Below you will find 8 crystals that contain aluminium with their birefringence, minimum direct gap and refractive index, all of them computed with PBE in Quantum ESPRESSO. The crystal structures were relaxed beforehand with a different method, PBEsol.

```
crystal            birefringence, extraordinary less ordinary index  minimum direct gap (eV)  long-wavelength refractive index
Al2InN3 (P-3m1)                                              0.0989                    2.939                             2.562
YAlN2 (P3m1)                                                -0.1389                    2.457                             2.472
AlAgO2 (P6_3/mmc)                                           -0.1569                    2.707                             2.416
GaAl3N4 (P-43m)                                              0.0000                    3.433                             2.204
LaAlO3 (I4/mcm)                                              0.0322                    3.687                             2.169
Na2LiAlH6 (Fm-3m)                                            0.0000                    2.879                             1.907
ScAl3O6 (P-3m1)                                             -0.0756                    4.359                             1.904
KAlMo2O8 (P-3m1)                                            -0.0464                    3.973                             1.753
```

On the whole, the minimum direct gap tends to be smaller where the refractive index is higher. Compare Al2InN3 and AlAgO2: the refractive index is higher for Al2InN3 (2.562, against 2.416), but the minimum direct gap is larger (2.939 eV, against 2.707 eV). On average, the minimum direct gap is 3.681 eV for the 4 crystals that contain oxygen and 2.927 eV for the remaining ones. ScAl3O6 has the largest minimum direct gap in the table, 4.359 eV, and YAlN2 the smallest, 2.457 eV. With refractive indices of 1.907 and 1.904, Na2LiAlH6 and ScAl3O6 hardly differ in this respect. In minimum direct gap, though, they are clearly apart: 2.879 eV for Na2LiAlH6 and 4.359 eV for ScAl3O6.